**Computed net spin moment per atom and density of states near the Fermi level of crystals that contain cobalt**

For 7 crystals that contain cobalt, net spin moment per atom and density of states near the Fermi level were calculated with optB86b-vdW in VASP 6.6.1. The table sums up what came out.

| crystal | net moment per atom (μB) | DOS within 0.2 eV of the Fermi level (states/eV per atom) |
|---|---|---|
| CoRu2 (Fmmm) | 0.8 | 1.63 |
| CdCo (WC type) | 0.7 | 1.32 |
| TiNbCo6 (P-6m2) | 0.0 | 1.14 |
| Mn3GaCo3Sn (P4mm) | 1.3 | 1.06 |
| FeCoNi2 (Pmm2) | 1.3 | 1.04 |
| Mn3GaCo3Ge (P4mm) | 1.2 | 0.91 |
| MnCo (CsCl type) | 2.0 | 0.91 |

Sorting by density of states near the Fermi level mostly sorts by net spin moment per atom in reverse: crystals with a higher density of states near the Fermi level generally show a smaller net spin moment per atom. CoRu2 and TiNbCo6 are a case where it does not hold. CoRu2 has 1.63 states/eV per atom for density of states near the Fermi level and TiNbCo6 has 1.14 states/eV per atom, yet the net spin moment per atom of CoRu2 is larger, at 0.8 μB against 0.0 μB. The 3 crystals that contain manganese have a mean net spin moment per atom of 1.5 μB, against 0.7 μB for the rest.